# Films that contain ruthenium: calculated net spin moment per atom and work function

This table holds calculated values, not measured ones: the net spin moment per atom and work function of 7 films that contain ruthenium, obtained with PBEsol in Quantum ESPRESSO.

| crystal | crystal structure | film | net moment per atom (μB) | work function (eV) |
|---|---|---|---|---|
| ScTaFeRu(110) | P4mm | 4.4 Å | 0.3 | 4.1 |
| CoRu3Mo3(11-20) | R3m | 6.7 Å | 0.1 | 4.3 |
| Fe7Ru2(111) | – | 7 Å, Ru at the surface | 1.9 | 4.3 |
| FeRu2(0001) | – | 13 Å, Fe at the surface | 0.9 | 4.6 |
| FeIrRu(0001) | – | 13 Å, Fe at the surface | 0.9 | 4.7 |
| CoNi2CuRu(001) | – | 12 Å, Ru at the surface | 0.6 | 5.1 |
| Pd3Pt2Ru(101) | – | 14 Å, Ru at the surface | 0.1 | 5.3 |

In this table I see no clear relation between the net spin moment per atom and the work function. The mean net spin moment per atom is 1.0 μB for the 4 crystals that contain iron and 0.3 μB for all other crystals here.